**Results for tin-doped crystals that contain tellurium: change in volume per atom and gap between filled and empty levels**

The following table holds calculated values of the change in volume per atom and gap between filled and empty levels for 8 tin-doped crystals that contain tellurium. The calculations were done with r2SCAN in VASP 6.6.1.

```
crystal     crystal structure                      defect  change in volume (%)  gap between filled and empty levels (eV)
ZnTe              zinc blende  Sn-doped, cell of 32 atoms                  3.18                                     0.844
Ga2TeS2                I4_1md  Sn-doped, cell of 30 atoms                  2.11                                     0.425
GaCd2AgTe4              I-42m  Sn-doped, cell of 32 atoms                  2.09                                     0.000
CdTe                 wurtzite  Sn-doped, cell of 36 atoms                  1.57                                     0.665
Ga2Te5                   I4/m  Sn-doped, cell of 28 atoms                  1.35                                     0.000
Bi2TeO2                I4/mmm  Sn-doped, cell of 25 atoms                  0.82                                     0.000
BeTe              zinc blende  Sn-doped, cell of 54 atoms                  0.08                                     0.000
SrHfSb2Te2               P4mm  Sn-doped, cell of 24 atoms                 -0.24                                     0.000
```

A tendency can be seen for the gap between filled and empty levels to be larger where the change in volume per atom is larger. This does not hold for Sn-doped Ga2TeS2 and Sn-doped CdTe. The change in volume per atom of Sn-doped Ga2TeS2 is larger (2.11 % against 1.57 %), but its gap between filled and empty levels is smaller, at 0.425 eV against 0.665 eV. Although their changes in volume per atom are nearly the same, 2.11 % for Sn-doped Ga2TeS2 and 2.09 % for Sn-doped GaCd2AgTe4, the two differ clearly in gap between filled and empty levels: 0.425 eV for Sn-doped Ga2TeS2, 0.000 eV for Sn-doped GaCd2AgTe4.